For 7 crystals of two elements we calculated the density and effective hole mass with PBE+D3, using CP2K, and the results are collected in the following table.

| crystal | structure | density (g/cm³) | hole mass (mₑ) |
|---|---|---|---|
| SiO2 | Fddd | 2.4 | 2.32 |
| SiS2 | C2 | 2.0 | 1.29 |
| LiI | rock salt | 4.2 | 0.80 |
| SnS2 | CdI2 type | 4.4 | 0.63 |
| AuI | P4_2/ncm | 8.4 | 0.56 |
| GaS | P-6m2 | 3.9 | 0.36 |
| GaTe | P-6m2 | 5.2 | 0.13 |

- The density spans from 2.0 g/cm³ for SiS2 to 8.4 g/cm³ for AuI.
- As a rule of thumb for this table, the effective hole mass is smaller in crystals whose density is higher.
- The tendency does not hold everywhere. Compare SnS2 and GaS: the density is 4.4 g/cm³ for SnS2 and 3.9 g/cm³ for GaS, while the effective hole mass is 0.63 mₑ for SnS2 and 0.36 mₑ for GaS, so the effective hole mass of SnS2 is larger.